For this exercise we computed the maximum zone-centre phonon frequency without LO shift, density and minimum optical phonon frequency of 12 crystals that contain indium with HSE06, using the unnamed plane-wave code, and collected the results in the following table. The column with the mean atomic mass is derived from the formula and does not come from the calculations.

| crystal | structure | max. phonon at Γ, no LO shift (cm⁻¹) | density (g/cm³) | mean atomic mass (u) | min. optical phonon at Γ (cm⁻¹) |
|---|---|---|---|---|---|
| In7Au4Sb | P-43m | 143.88 | 9.80 | 142.78 | 50.11 |
| In7Au4Pd | P-43m | 155.57 | 10.21 | 141.50 | 13.26 |
| In4AuPd | P4/mmm | 160.96 | 9.28 | 127.11 | 68.26 |
| In5Ag | P4/mmm | 108.85 | 7.61 | 113.66 | 15.45 |
| In2Ag | antifluorite | 124.38 | 7.59 | 112.50 | 99.30 |
| InPd2Sn | P4/mmm | 171.04 | 9.95 | 111.59 | 20.39 |
| InBi2BrO4 | P4/mmm | 566.16 | 8.35 | 84.58 | 28.45 |
| Y3InO | Pm-3m | 385.40 | 6.10 | 79.51 | 113.59 |
| KInSe2 | R-3m | 192.55 | 4.73 | 77.97 | 88.32 |
| InNi3 | I4/mmm | 254.86 | 9.56 | 72.72 | 154.58 |
| In2Ni6C | Fm-3m | 612.66 | 9.27 | 65.98 | 93.22 |
| LiIn2AgS4 | I-4 | 339.55 | 4.12 | 59.09 | 56.39 |

If you plot the mean atomic mass against the maximum zone-centre phonon frequency without LO shift, most points follow a falling trend, so a higher maximum zone-centre phonon frequency without LO shift usually means a lower mean atomic mass. You can see an exception in InBi2BrO4 and InNi3: InBi2BrO4 has the higher maximum zone-centre phonon frequency without LO shift of the two, 566.16 cm⁻¹ compared with 254.86 cm⁻¹, and still its mean atomic mass (84.58 u) is higher than that of InNi3 (72.72 u).

A further exception is In7Au4Sb. Its maximum zone-centre phonon frequency without LO shift of 143.88 cm⁻¹ is higher than that of In5Ag, which has 108.85 cm⁻¹, but its mean atomic mass is higher, at 142.78 u compared with 113.66 u. The maximum zone-centre phonon frequency without LO shift ranges from 108.85 cm⁻¹ for In5Ag up to 612.66 cm⁻¹ for In2Ni6C.